## Calculated lattice parameter b and lattice parameter a of crystals of space group Pmmm that contain selenium

This table holds lattice parameter b and lattice parameter a of 14 crystals of space group Pmmm that contain selenium, all worked out by calculation in the unnamed code with r2SCAN.

| crystal | b (Å) | a (Å) |
|---|---|---|
| Na3InSe2 | 5.42 | 4.13 |
| Ge4Se3S | 5.57 | 3.93 |
| Cd4Se3S | 5.63 | 3.98 |
| NaSc2AgTeSe3 | 5.68 | 5.62 |
| AlInSe2 | 5.68 | 3.66 |
| Ca3GeSe4 | 5.88 | 4.15 |
| Cd2Ge2Te3Se | 5.97 | 4.19 |
| Sn4Se3S | 5.98 | 4.22 |
| Cd2Hg2Te3Se | 5.98 | 4.24 |
| Ca3SnSe4 | 5.98 | 4.22 |
| SnPb3Se2S2 | 6.03 | 4.28 |
| Pb4Se3S | 6.13 | 4.33 |
| Mg2Pb2Te3Se | 6.26 | 4.35 |
| Pb2TeSe | 6.38 | 4.49 |

The smallest lattice parameter a is that of AlInSe2, 3.66 Å. The largest is that of NaSc2AgTeSe3, 5.62 Å. On the whole, the lattice parameter a is larger where the lattice parameter b is larger. Sn4Se3S and NaSc2AgTeSe3 are an exception. The lattice parameter b of Sn4Se3S, 5.98 Å, exceeds that of NaSc2AgTeSe3, 5.68 Å, yet the lattice parameter a of Sn4Se3S is smaller: 4.22 Å against 5.62 Å. AlInSe2 is another exception. It has the larger lattice parameter b (5.68 Å against 5.42 Å for Na3InSe2), yet its lattice parameter a is smaller, at 3.66 Å against 4.13 Å. Ge4Se3S 3.93 Å, Sn4Se3S 4.22 Å, Pb4Se3S 4.33 Å: with one element going down the group, the lattice parameter a increases each time. Taking the 5 crystals that contain tellurium, the lattice parameter a averages 4.58 Å, against 4.10 Å for the remainder.